I used VASP 6.6.1 with PBEsol to calculate the Young's modulus and Debye temperature for 13 crystals of space group Imm2 that contain sulfur. The table gives the values I obtained.

```
crystal     Young's modulus (GPa)  elastic Debye temperature (K)
Cd3SeS2                     45.95                         205.10
In2S3                       32.62                         195.94
Cd5TeSe2S2                  43.40                         189.30
AlGaTeS2                    48.45                         257.23
Cu2SiSeS2                   92.92                         352.82
BeCd2SeS2                   66.36                         272.51
CdHg2S3                     44.61                         178.31
Mg3SeS2                     46.75                         304.69
Al2SeS2                     51.35                         311.12
ZnCd4Se2S3                  51.04                         219.51
NaLi5S3                     59.45                         483.96
Cd2HgS3                     46.50                         196.73
Mg4CdSe4S                   42.13                         235.63
```

In general I found that a higher Debye temperature goes together with a higher Young's modulus, but not in every case. For Mg4CdSe4S and Cd2HgS3, the relation is reversed. The Debye temperature of Mg4CdSe4S is higher (235.63 K against 196.73 K), but its Young's modulus is lower (42.13 GPa against 46.50 GPa). In2S3 and CdHg2S3 also do not follow the pattern. With 195.94 K, In2S3 has the higher Debye temperature of the two (CdHg2S3 has 178.31 K), but its Young's modulus is lower: 32.62 GPa for In2S3 and 44.61 GPa for CdHg2S3.